For 7 point defects in crystals that contain tungsten, the change in volume per atom, substitution energy and density of states near the Fermi level were calculated with PBE+D3(BJ) in VASP, and the table gathers the results.

```
crystal	crystal structure	defect	change in volume (%)	substitution energy (eV)	DOS within 0.4 eV of the Fermi level (states/eV per atom)
TaWSe4	P-6m2	In-doped, cell of 24 atoms	3.6	3.7	0.622
NbWS4	P-6m2	Bi-doped, cell of 24 atoms	2.9	1.9	0.294
Ta2W2TeSe7	Cm	I-doped, cell of 24 atoms	1.8	0.1	0.394
VWO4	P-6m2	F-doped, cell of 24 atoms	0.6	1.5	0.265
TaWSe2S2	P3m1	Nb-doped, cell of 36 atoms	-0.1	-0.1	0.351
W3MoTe5Se3	Pm	P-doped, cell of 24 atoms	-0.9	0.8	0.321
WSnSe2S2	P3m1	V-doped, cell of 24 atoms	-1.4	-0.5	0.279
```

V-doped WSnSe2S2 has the smallest change in volume per atom in the set, −1.4 %, while that of In-doped TaWSe4 is the largest, at 3.6 %. As a rule, though not without exceptions, the substitution energy is higher where the change in volume per atom is larger. I-doped Ta2W2TeSe7 and F-doped VWO4 do not fit the pattern. The change in volume per atom of I-doped Ta2W2TeSe7, 1.8 %, is larger than that of F-doped VWO4, 0.6 %, but its substitution energy is lower: 0.1 eV versus 1.5 eV. The energies given are those of neutral defects, where atoms are exchanged with the pure elements.